**Calculated distance to the site's neighbours and change in volume per atom of point defects in crystals that contain tungsten**

The table lists the distance to the site's neighbours and change in volume per atom of 13 point defects in crystals that contain tungsten, as calculated with PBE+D3(BJ) in VASP.

```
crystal,crystal structure,defect,mean distance to neighbours (Å),change in volume (%)
ReW3Se2S6,Cm,25% P,2.4218,-0.600
WSe2,Pmn2_1,6.25% Sb,2.7961,-0.185
VWS4,P-6m2,25% P,2.4217,-1.713
WMoSeS3,P3m1,"P-doped, cell of 36 atoms",2.4303,-0.545
W2TeS3,P-3m1,8.33% In,2.6220,2.182
W4Se5S3,P3m1,"Ta-doped, cell of 36 atoms",2.5569,0.407
NbWSeS3,P3m1,25% As,2.5649,-0.604
WMo3SeS7,P3m1,11.1% Re,2.3861,-0.344
WSnSeS3,P3m1,"Bi-doped, −1% biaxial strain in the (0001) plane, cell of 24 atoms",2.8872,-0.557
W4Te3Se5,P3m1,16.7% I,2.8416,0.233
WMoS4,P-6m2,"In-doped, cell of 24 atoms",2.5413,3.382
W3MoSe6S2,Pm,"As-doped, cell of 24 atoms",2.5415,-0.590
WTeS,P-6m2,"Sb-doped, cell of 24 atoms",2.7761,-0.832
```

Within this set, the distance to the site's neighbours gives no clear indication of the change in volume per atom.